## Calculated lattice parameter c, volume per atom and minimum direct gap of crystals of space group R-3m that contain nitrogen

The table lists lattice parameter c, volume per atom and minimum direct gap for 9 crystals of space group R-3m that contain nitrogen, calculated with WC in GPAW. Mean atomic masses come from the chemical formulas, not from the calculations.

| crystal | c (Å) | volume per atom (Å³) | minimum direct gap (eV) | mean atomic mass (u) |
|---|---|---|---|---|
| YAlN2 | 15.313 | 11.3 | 2.1 | 35.98 |
| GaAlN2 | 14.406 | 9.0 | 2.7 | 31.18 |
| Li4NCl | 19.816 | 12.7 | 1.7 | 12.87 |
| InAlN2 | 15.274 | 10.4 | 2.3 | 42.45 |
| NaN3 | 15.240 | 14.6 | 4.5 | 16.25 |
| ScInN2 | 15.552 | 11.8 | 2.6 | 46.95 |
| YGaN2 | 15.243 | 11.8 | 1.9 | 46.66 |
| YInN2 | 15.950 | 13.3 | 1.9 | 57.94 |
| ScAlN2 | 14.690 | 9.8 | 2.5 | 24.99 |

The lattice parameter c ranges from 14.406 Å for GaAlN2 to 19.816 Å for Li4NCl. As a rule, where the lattice parameter c is larger, the minimum direct gap is smaller. Exceptions exist, among them ScInN2 and YGaN2. The lattice parameter c of ScInN2 is larger (15.552 Å versus 15.243 Å), while its minimum direct gap is larger (2.6 eV versus 1.9 eV).